For 16 crystals that contain cobalt, the table gives the density, degree of spin polarisation near the Fermi level and mean nearest-neighbour distance as calculated with PBEsol in GPAW.

```
crystal   structure  density (g/cm³)  degree of spin polarisation (%)  mean nearest-neighbour distance (Å)
CdCoO2        P-4m2            6.304                               90                               2.0032
MgCo3C        Pm-3m            6.769                               52                               2.0245
CoSi           Pnma            6.349                               11                               2.2636
Fe2CoIr        Cmmm           12.578                               14                               2.4295
CoNi3        I4/mmm            9.350                               74                               2.4464
CoNi2         P-3m1            9.339                               73                               2.4468
TiNbCo4       F-43m            8.666                                3                               2.4628
CoNiCu2        Imm2            9.289                               67                               2.4642
InCo2Cu          Cm            9.438                               57                               2.4824
TiVMnCo        P4mm            7.290                               44                               2.4833
Ti3AlCo4      Im-3m            6.814                               26                               2.5239
Al2CoPt      P4/mmm            9.905                               12                               2.5257
Co2NiSn       F-43m            9.747                               69                               2.5373
FeCoPtRh       Pmmm           13.341                                1                               2.6129
TiTaCoRu       Pmmm           11.309                               26                               2.6337
CoAu2Sn       P-6m2           12.264                               72                               2.6452
```

Across the table, the degree of spin polarisation near the Fermi level does not follow the density in any clear way. The highest degree of spin polarisation near the Fermi level belongs to CdCoO2, with 90 %. At the other end, the degree of spin polarisation near the Fermi level of FeCoPtRh is lowest, with 1 %.